**Computed effective hole mass, mean nearest-neighbour distance and effective electron mass across crystals of space group Imm2**

The table below lists the effective hole mass, mean nearest-neighbour distance and effective electron mass of 14 crystals of space group Imm2, all calculated with PBEsol in the unnamed code.

```
crystal        hole mass (mₑ)  mean nearest-neighbour distance (Å)  electron mass (mₑ)
LuYAl2O6                  1.0                                 1.95                0.78
Ca3MgSe4                  0.4                                 2.77                0.27
MgZn4S4O                  0.6                                 2.18                0.19
Lu2Sc2Ga2InN7             0.4                                 2.19                0.33
Mg2ZnCd2S5                0.5                                 2.43                0.19
BaHf2PbO6                 1.2                                 2.16                0.41
Y2Sc2GaIn2N7              0.5                                 2.25                0.38
Sc2Al2Ga2InN7             0.5                                 2.11                0.52
Al2In3P5                  0.2                                 2.42                0.12
Mg2Cd2SiSnO8              1.2                                 1.91                0.26
YScAl2O6                  1.1                                 1.93                1.40
CaHf2PbO6                 1.7                                 2.14                0.52
NaLi2C3                   2.6                                 1.78                0.83
Ba3In2S3O3                1.2                                 2.40                0.40
```

The mean nearest-neighbour distance spans from 1.78 Å for NaLi2C3 up to 2.77 Å for Ca3MgSe4. Crystals with a larger effective hole mass tend to have a smaller mean nearest-neighbour distance, though the trend is not strict. The trend breaks for Ba3In2S3O3 relative to Sc2Al2Ga2InN7, where a larger effective hole mass (1.2 mₑ rather than 0.5 mₑ) comes with a mean nearest-neighbour distance that is larger, namely 2.40 Å rather than 2.11 Å. Likewise, the effective hole mass of BaHf2PbO6 is larger than that of LuYAl2O6 (1.2 mₑ compared with 1.0 mₑ), although its mean nearest-neighbour distance (2.16 Å) is larger than the 1.95 Å found for LuYAl2O6.